## Crystals that contain hydrogen: band gap and longitudinal speed of sound

Listed below are 11 crystals that contain hydrogen together with their band gap and longitudinal speed of sound, as obtained from calculations with LDA in VASP 6.6.1. The mean atomic mass is obtained from the formula of each compound and is therefore not an outcome of the calculations.

| crystal | structure | band gap (eV) | mean atomic mass (u) | longitudinal speed of sound (km/s) |
|---|---|---|---|---|
| K2HCl | P4/mmm | 3.499 | 28.7 | 4.49 |
| MgH2 | rutile | 3.410 | 8.8 | 8.17 |
| NaLi3H4 | Pm-3m | 3.128 | 6.0 | 8.81 |
| KH | rock salt | 3.034 | 20.1 | 4.60 |
| LiH | rock salt | 2.530 | 4.0 | 10.98 |
| AlH3 | R-3c | 2.338 | 7.5 | 8.24 |
| CaMgFeH6 | F-43m | 1.472 | 14.0 | 7.13 |
| BaH2 | fluorite | 0.857 | 46.4 | 3.81 |
| BaSr2Al3Si3H3 | R3 | 0.452 | 40.1 | 5.70 |
| LaH2 | fluorite | 0.000 | 47.0 | 4.55 |
| HfTiH4 | P4/mmm | 0.000 | 38.4 | 4.97 |

The highest longitudinal speed of sound in the table belongs to LiH (10.98 km/s), whereas the lowest longitudinal speed of sound is found for BaH2 (3.81 km/s). Ordering the crystals by mean atomic mass shows that the longitudinal speed of sound mostly runs the other way. Those with a higher mean atomic mass usually have a lower longitudinal speed of sound. A counterexample is provided by BaSr2Al3Si3H3 and K2HCl. The former has the higher mean atomic mass, 40.1 u as opposed to 28.7 u, but the higher longitudinal speed of sound, 5.70 km/s as opposed to 4.49 km/s.